## Calculated band gap, effective electron mass and volume per atom for crystals that contain cadmium

The table summarizes the band gap, effective electron mass and volume per atom computed for 16 crystals that contain cadmium, using the r2SCAN method as implemented in VASP. The mean atomic mass column is determined by the formula of each crystal, not by the calculations.

```
crystal               band gap (eV)  mean atomic mass (u)  electron mass (mₑ)  volume per atom (Å³)
ZnCdRh4O8 (F-43m)              1.18                    51                 0.8                 11.69
K3MgCd2F9 (P-3m1)              4.94                    36                 0.5                 15.31
MgAlIn3CdS8 (R3m)              2.22                    55                 0.5                 21.93
Ba2CdGe2O7 (P-42_1m)           3.46                    54                 0.4                 17.37
ScCdS2Cl (P2/m)                1.58                    51                 0.3                 23.33
Mg2ZnCdO4 (Pmm2)               1.92                    36                 0.3                 10.48
Cd4Sb6ICl (C2)                 1.10                   112                 0.3                 33.47
Cd2Pb2TeSe2S (Pc)              0.79                   120                 0.2                 27.35
Cd2SnO4 (Imma)                 0.80                    58                 0.2                 14.14
ZnIn4CdSe8 (C2)                1.43                    91                 0.1                 28.41
ZnBe2Cd2Te5 (R3m)              1.72                    95                 0.1                 28.71
Zn3Cd5Te2Se2S4 (Cm)            0.72                    81                 0.1                 26.16
BeCd4Te3Se2 (Cm)               1.09                   100                 0.1                 29.80
Cd3Te2Se (P3m1)                0.71                   112                 0.1                 33.10
Cd5HgTe6 (Cm)                  0.83                   127                 0.1                 35.30
Mg3Cd3As4 (P-43m)              0.40                    71                 0.1                 24.37
```

With 35.30 Å³, the volume per atom of Cd5HgTe6 is the largest in the set. The smallest volume per atom, 10.48 Å³, is calculated for Mg2ZnCdO4. Crystals with a higher mean atomic mass tend to show a larger volume per atom as well. This tendency is not followed by Cd2SnO4 and ScCdS2Cl. Although the mean atomic mass of Cd2SnO4 is higher (58 u against 51 u), its volume per atom of 14.14 Å³ is smaller than the 23.33 Å³ of ScCdS2Cl. Cd2Pb2TeSe2S and BeCd4Te3Se2 do not follow the tendency either. With 120 u against 100 u, the mean atomic mass of Cd2Pb2TeSe2S is higher, but its volume per atom is smaller (27.35 Å³ against 29.80 Å³). Averaged over the 4 crystals that contain oxygen, the volume per atom amounts to 13.42 Å³. The average over the rest of the table is 27.27 Å³.